The table below lists the volume per atom and elastic constant C13 of 9 crystals of space group P3m1, which I calculated with Stillinger-Weber in LAMMPS. The column with the mean atomic mass needs no calculation, since the formula already fixes it.

```
crystal        mean atomic mass (u)  volume per atom (Å³)  C13 (GPa)
Zn5CdTe6                      100.4                29.257         34
Zn4Hg4Te3SeS4                 103.4                25.972         46
Zn6CdHgS8                      60.1                21.011         61
Cd6TeS5                        80.2                26.188         32
Zn5CdS6                        52.6                20.564         59
Zn6TeS5                        56.7                21.490         72
Hg6TeS5                       124.3                26.310         47
ZnCdHgSe3                     102.5                26.032         36
ZnCd2HgSe4                    100.8                26.424         34
```

If we sort the table by elastic constant C13, Cd6TeS5 comes at one end with 32 GPa and Zn6TeS5 at the other with 72 GPa. On the whole, crystals with a larger volume per atom have a lower elastic constant C13, though the rule is not strict. I would point to Zn6TeS5 and Zn5CdS6 as a case that goes against this. Although Zn6TeS5 has the larger volume per atom (21.490 Å³, compared with 20.564 Å³), its elastic constant C13 (72 GPa) is higher than that of Zn5CdS6 (59 GPa). Another exception I want to point out is Hg6TeS5 against ZnCdHgSe3: Hg6TeS5 has the larger volume per atom (26.310 Å³ versus 26.032 Å³), but its elastic constant C13 of 47 GPa is higher than the 36 GPa of ZnCdHgSe3. Along Zn6TeS5 72 GPa, Cd6TeS5 32 GPa, Hg6TeS5 47 GPa, as the changing element moves down its group, the elastic constant C13 shows no steady rise or fall. If I average the elastic constant C13 over the 6 crystals that contain sulfur, I get 53 GPa. For the rest the mean is 35 GPa.